Zirconium-doped crystals: calculated substitution energy and change in volume per atom

The table gives the substitution energy and change in volume per atom of 13 zirconium-doped crystals, all of which I computed at the PET-OMAD-S level using UPET.

| crystal | crystal structure | defect | substitution energy (eV) | change in volume (%) |
|---|---|---|---|---|
| YNbN2 | P6_3/mmc | Zr-doped, cell of 32 atoms | -0.869 | 0.94 |
| HfTiN2 | P3m1 | Zr-doped, cell of 48 atoms | -0.043 | 0.16 |
| Ti6Al16Ir7 | Fm-3m | Zr-doped, cell of 29 atoms | -0.446 | 0.85 |
| TaNbN2 | Pmma | Zr-doped, cell of 32 atoms | -1.199 | 0.65 |
| Hf2InN | P6_3/mmc | Zr-doped, cell of 32 atoms | -0.232 | 0.23 |
| ScN | rock salt | Zr-doped, cell of 32 atoms | -0.298 | 0.35 |
| Hf2Ta2NbC5 | R3m | Zr-doped, cell of 30 atoms | -0.639 | 0.95 |
| HfTi2O6 | C2 | Zr-doped, cell of 36 atoms | 0.240 | 0.20 |
| NbN | NiAs type | Zr-doped, cell of 36 atoms | -1.226 | 0.62 |
| BaNbS3 | P6_3/mmc | Zr-doped, cell of 30 atoms | -1.628 | 1.46 |
| CaHfAs2 | R-3m | Zr-doped, −0.5% biaxial strain in the (0001) plane, cell of 28 atoms | -0.139 | 0.10 |
| HfTaNb2C4 | P4/mmm | Zr-doped, cell of 32 atoms | -0.739 | 0.91 |
| Hf5N4 | R-3m | Zr-doped, cell of 36 atoms | -0.108 | 0.19 |

In general, the substitution energy is lower where the change in volume per atom is larger, although the trend is not strict. An exception is found for Zr-doped Hf2Ta2NbC5 and Zr-doped NbN: the change in volume per atom of Zr-doped Hf2Ta2NbC5 is larger (0.95 % against 0.62 %), yet its substitution energy is higher (-0.639 eV against -1.226 eV). The tendency fails as well for Zr-doped HfTi2O6 against Zr-doped CaHfAs2: the change in volume per atom is larger for Zr-doped HfTi2O6 (0.20 % vs. 0.10 %), but the substitution energy of Zr-doped HfTi2O6 is higher (0.240 eV vs. -0.139 eV). The defects are treated as neutral, and each energy assumes that atoms are exchanged with the pure elements.